**Volume per atom, density and band gap calculated for crystals that contain sulfur**

Using VASP 6.6.1 with AM05, we computed the volume per atom, density and band gap of 17 crystals that contain sulfur. The results are listed in the table.

| crystal | structure | volume per atom (Å³) | density (g/cm³) | band gap (eV) |
|---|---|---|---|---|
| MgCdS2 | Cm | 23.9 | 3.5 | 2.11 |
| BaS | rock salt | 32.7 | 4.3 | 2.08 |
| SrMgS2 | P4/mmm | 22.9 | 3.2 | 1.62 |
| BaS2 | C2/c | 28.8 | 3.9 | 1.57 |
| BaMoS4 | I4_1/a | 27.9 | 3.6 | 1.06 |
| VCu3S4 | P-43m | 19.1 | 4.0 | 1.05 |
| HfS2 | Pca2_1 | 19.1 | 7.0 | 1.02 |
| Ga2CuPS2 | I-4m2 | 19.0 | 4.3 | 0.49 |
| Cd4TeSe2S | Pm | 29.1 | 5.5 | 0.42 |
| Pb3TeSeS | P3m1 | 29.3 | 8.1 | 0.42 |
| Pb2SeS | R-3m | 27.3 | 8.0 | 0.29 |
| CdHgSeS | P3m1 | 27.1 | 6.5 | 0.00 |
| SeS | P4/mmm | 19.1 | 4.8 | 0.00 |
| SnPb3S4 | C2/m | 25.3 | 7.1 | 0.00 |
| InAuS2 | P3m1 | 25.3 | 6.2 | 0.00 |
| Ge2SeS | P4/mmm | 20.4 | 5.2 | 0.00 |
| HfSiS | P4/nmm | 16.1 | 8.2 | 0.00 |

The density ranged from 3.2 g/cm³ for SrMgS2 to 8.2 g/cm³ for HfSiS. I found that a higher density usually went together with a smaller band gap. The trend was broken by HfS2 and SeS: although the density of HfS2 (7.0 g/cm³) was higher than that of SeS (4.8 g/cm³), its band gap (1.02 eV) was larger than that of SeS (0.00 eV). With a density of 7.0 g/cm³, HfS2 was almost level with SnPb3S4, which had 7.1 g/cm³. The band gap of the two, however, was 1.02 eV and 0.00 eV, a clear difference.